## Volume per atom and density of crystals of space group P6_3/mmc

For 9 crystals of space group P6_3/mmc I computed the volume per atom and density with rigid-ion Morse in LAMMPS 22 Jul 2025, and the results are collected in the table below. The mean atomic mass in the table is not a calculated result but follows directly from the formula.

```
crystal   mean atomic mass (u)  volume per atom (Å³)  density (g/cm³)
MgO                       20.2                11.301              3.0
LiAlO2                    16.5                 9.949              2.8
CuScO2                    35.1                12.723              4.6
Zn2Al2O5                  29.4                10.048              4.9
BaO                       76.7                25.871              4.9
SnO2                      50.2                28.976              2.9
GeO2                      34.9                20.799              2.8
Sc2Zn2O5                  33.4                12.373              4.5
Mg2ZnO3                   27.0                11.108              4.0
```

Crystals with a higher mean atomic mass tend to have a larger volume per atom as well, though the trend is not strict. The trend breaks for Zn2Al2O5 relative to MgO, where a higher mean atomic mass (29.4 u rather than 20.2 u) comes with a volume per atom that is smaller, namely 10.048 Å³ rather than 11.301 Å³.

The 3 crystals that contain zinc have a mean volume per atom of 11.176 Å³, against 18.270 Å³ for the rest. For CuScO2 and GeO2 the mean atomic mass is practically the same (35.1 u and 34.9 u), whereas the volume per atom comes out at 12.723 Å³ and 20.799 Å³ respectively. The volume per atom is largest for SnO2, at 28.976 Å³, and smallest for LiAlO2, at 9.949 Å³.